For 14 crystals of space group P3m1 that contain carbon, the density and lattice parameter a were calculated with PET-OMAD-S using UPET 0.3.1. The results are given in the table. Mean atomic masses were computed from the formula of each crystal and are not results of the calculations.

| crystal | density (g/cm³) | a (Å) | mean atomic mass (u) |
|---|---|---|---|
| VSiC2 | 3.950 | 3.1114 | 25.76 |
| NbSi3C4 | 4.153 | 3.1347 | 28.15 |
| TiNbSi2C4 | 4.262 | 3.1878 | 30.62 |
| Ti8Al2C3N3 | 4.678 | 3.0047 | 32.18 |
| NbSiC2 | 4.946 | 3.2026 | 36.25 |
| Ti3Mo3Si2C4 | 6.354 | 3.0328 | 44.64 |
| TaSi2C3 | 6.520 | 3.1592 | 45.53 |
| ZrSi2Ge2C | 5.192 | 3.1420 | 50.78 |
| ZrMoC2 | 6.645 | 3.6829 | 52.80 |
| Ru2Mo2CN3 | 9.180 | 2.8692 | 56.01 |
| TaSiC2 | 7.917 | 3.1994 | 58.26 |
| NbWCN | 11.814 | 2.9296 | 75.69 |
| TiWC | 10.982 | 2.9896 | 81.24 |
| ZrHf3Al2C2 | 8.900 | 3.2552 | 88.09 |

The largest lattice parameter a in the table is found for ZrMoC2, with 3.6829 Å. The smallest lattice parameter a is that of Ru2Mo2CN3, with 2.8692 Å. Sorting the crystals by density does not produce any clear ordering in lattice parameter a. Grouping the table by whether the crystals contain zirconium gives a mean lattice parameter a of 3.3600 Å for those 3 crystals and 3.0746 Å for the others. Descending the group in the series VSiC2 3.1114 Å, NbSiC2 3.2026 Å, TaSiC2 3.1994 Å does not change the lattice parameter a in a consistent direction. These results do not show that every listed crystal can be prepared. Some of the structures are hypothetical.